### Memo on longitudinal speed of sound, Poisson's ratio, transverse speed of sound and elastic constant C11 of crystals of space group R3 that contain oxygen

The longitudinal speed of sound, Poisson's ratio, transverse speed of sound and elastic constant C11 of 8 crystals of space group R3 that contain oxygen are tabulated below. I obtained them from calculations with PET-OMAD-S, carried out in UPET 0.3.1.

```
crystal     longitudinal speed of sound (km/s)  Poisson's ratio  transverse speed of sound (km/s)  C11 (GPa)
Al3Ga3WO12                                7.52             0.30                              4.02        335
Na2TiWO6                                  5.75             0.32                              2.97        221
TiAg2WO6                                  4.86             0.40                              1.99        219
Li2TiWO6                                  6.05             0.25                              3.47        213
Li2TiMoO6                                 6.55             0.28                              3.61        199
Li2NbBiO6                                 5.70             0.23                              3.37        183
Li7TaO6                                   6.55             0.23                              3.87        168
Li7NbO6                                   7.53             0.24                              4.41        162
```

I compared Na2TiWO6 and TiAg2WO6: the elastic constant C11 is 221 GPa for Na2TiWO6 and 219 GPa for TiAg2WO6, nearly equal, while the Poisson's ratio is 0.32 for Na2TiWO6 and 0.40 for TiAg2WO6. I see a tendency for the Poisson's ratio to follow the elastic constant C11: where the elastic constant C11 is higher, the Poisson's ratio is mostly higher too.

One exception is Al3Ga3WO12: its elastic constant C11 is higher than that of TiAg2WO6 (335 GPa against 219 GPa), yet its Poisson's ratio is lower (0.30 against 0.40). Mean Poisson's ratio: 0.25 for the 5 crystals that contain lithium, 0.34 for the others.